## Calculated reflectance at 589 nm and extinction coefficient at 193 nm of crystals of four elements

Listed below are the reflectance at 589 nm and extinction coefficient at 193 nm of 13 crystals of four elements. The numbers come from calculations with r2SCAN (shifted to the HSE06 gap) as the method and VASP as the code.

| crystal | reflectance at 589 nm (%) | extinction coefficient at 193 nm |
|---|---|---|
| BaHfP2O8 (P-3m1) | 6.1 | 0.0 |
| Sr2SiGeO6 (P4/mmm) | 10.0 | 0.2 |
| BaHfN2O8 (P-3m1) | 7.4 | 0.2 |
| GaCd2AgO4 (I-4) | 15.0 | 0.6 |
| Ba2ZrTiO6 (P4/mmm) | 14.3 | 0.6 |
| Ca2ZrTiO6 (P4/mmm) | 12.8 | 0.7 |
| Sc2In2N3F3 (C2) | 15.1 | 1.3 |
| MgAg2SnSe4 (I-4) | 24.0 | 1.4 |
| In4Cu4SeS7 (Imm2) | 23.4 | 1.5 |
| Ca6SiSnO2 (P4/mmm) | 33.1 | 1.5 |
| Sc2In2P3F3 (C2) | 30.6 | 1.6 |
| CdCu2GeSe4 (I-42m) | 33.4 | 1.7 |
| Ga2TeSeS (Cc) | 20.8 | 2.1 |

In the extinction coefficient at 193 nm column, the top value is found for Ga2TeSeS and the bottom value for BaHfP2O8, 2.1 and 0.0 respectively. The extinction coefficient at 193 nm and the reflectance at 589 nm move mostly in the same direction: a higher extinction coefficient at 193 nm usually goes with a higher reflectance at 589 nm.

The extinction coefficient at 193 nm of Ga2TeSeS is higher than that of Ca6SiSnO2, 2.1 compared with 1.5, and still its reflectance at 589 nm is lower: 20.8 % for Ga2TeSeS, 33.1 % for Ca6SiSnO2. A mean extinction coefficient at 193 nm of 0.5 is found for the 7 crystals that contain oxygen, compared with 1.6 for all others.